For 9 films that contain palladium, this entry gives work function and density of states near the Fermi level as obtained from PBE calculations in CP2K. All structures were first relaxed with PBEsol.

\begin{tabular}{lrrrr}
\hline
crystal & crystal structure & film & work function (eV) & DOS within 0.2 eV of the Fermi level (states/eV per atom) \\
\hline
AuPd(110) & P4/mmm & 6.0 Å & 5.34 & 1.1 \\
PdPtSi(010) & C2/m & 3.9 Å & 5.15 & 0.5 \\
NiPdSi2(001) & P2\_1/m & 17.5 Å & 4.67 & 0.4 \\
PdPtGe2(010) & P2\_1/m & 7.3 Å & 4.61 & 0.4 \\
Ni2Pd4Si3(010) & Amm2 & 21.2 Å & 4.58 & 0.3 \\
TiPdSi2(100) & Pmn2\_1 & 3.9 Å & 4.55 & 0.7 \\
NiPdSn2(100) & Pmn2\_1 & 7.7 Å & 4.36 & 0.5 \\
NaPd3(100) & I4/mmm & 5.9 Å & 3.91 & 0.9 \\
LaZnPd2(10-10) & P6\_3/mmc & 3.8 Å & 3.09 & 0.6 \\
\hline
\end{tabular}

The density of states near the Fermi level gives little guide to the work function here. The density of states near the Fermi level ranges from 0.3 states/eV per atom for Ni2Pd4Si3(010) to 1.1 states/eV per atom for AuPd(110).